The table lists band gap, ionisation energy and electron affinity for 8 films that contain silicon. I calculated every value with PW91, running Quantum ESPRESSO. These calculations start from structures that had already been relaxed with PBEsol.

| crystal | crystal structure | film | band gap (eV) | ionisation energy (eV) | electron affinity (eV) |
|---|---|---|---|---|---|
| Si3Ge2(110) | C2/m | 7.7 Å, H-capped | 1.5 | 4.9 | 3.393 |
| SiGe(110) | zinc blende | 9.8 Å, H-capped | 1.1 | 4.6 | 3.487 |
| ZrSiN2F2(010) | – | 7 Å, F at the surface | 2.7 | 6.0 | 3.219 |
| Zr3Si3N6Cl2F4(010) | – | 7 Å, Cl at the surface | 2.8 | 5.9 | 3.156 |
| Si2CN4(100) | Aea2 | 13.8 Å | 3.8 | 6.6 | 2.883 |
| Zr3Si3H2N6F4(010) | – | 7 Å, H at the surface | 2.5 | 5.6 | 3.109 |
| Zr3Si3Br2N6F4(010) | – | 7 Å, Br at the surface | 2.8 | 5.8 | 3.024 |
| Si3N4(0001) | P6_3/m | 4.4 Å | 1.3 | 5.9 | 4.631 |

Si2CN4(100) has the highest ionisation energy in the table, at 6.6 eV, and SiGe(110) the lowest, at 4.6 eV. Broadly speaking, a crystal with a larger band gap also has a higher ionisation energy, but the pattern is not strict. Compare Zr3Si3H2N6F4(010) with Si3N4(0001). The band gap of Zr3Si3H2N6F4(010) is larger (2.5 eV against 1.3 eV), and still its ionisation energy of 5.6 eV is lower than that of Si3N4(0001), which is 5.9 eV.